Below are calculated values of volumes per atom for 20 crystals of space group C2. The calculations used PBE in the unnamed code. Unlike the other columns, the mean atomic mass follows directly from the formula.

```
crystal   volume per atom (Å³)  mean atomic mass (u)
Pd2Bi2Te                  25.8                151.68
Cd2HgSe3                  27.2                110.39
Cd2HgS3                   24.1                 86.93
ZnSe4                     26.0                 76.25
Zn2Cd3O5                  13.4                 54.80
SiGe                      21.5                 50.36
CdS5                      29.2                 45.45
TiSn2O6                   12.6                 42.36
ZnS4                      22.5                 38.72
HfSi2O6                   16.2                 36.74
MoSi7                     15.5                 36.57
Cu2H3                      7.5                 26.02
ZrSi3O8                   18.3                 25.29
Si2GeO6                   13.6                 24.98
Al2B3P5                   15.0                 24.13
BeB2P3                    14.0                 20.59
AlN                       12.8                 20.49
B3P                        9.1                 15.85
LiF                       12.4                 12.97
C                          5.7                 12.01
```

In this table, the volume per atom tends to be larger where the mean atomic mass is higher. Compare Zn2Cd3O5 with ZrSi3O8. The mean atomic mass of Zn2Cd3O5 is higher, at 54.80 u versus 25.29 u. Its volume per atom, at 13.4 Å³ versus 18.3 Å³, is smaller all the same. The 3 crystals that contain sulfur have a mean volume per atom of 25.3 Å³. The others have a mean of 15.7 Å³. CdS5 has the largest volume per atom in the table, at 29.2 Å³. C has the smallest, at 5.7 Å³.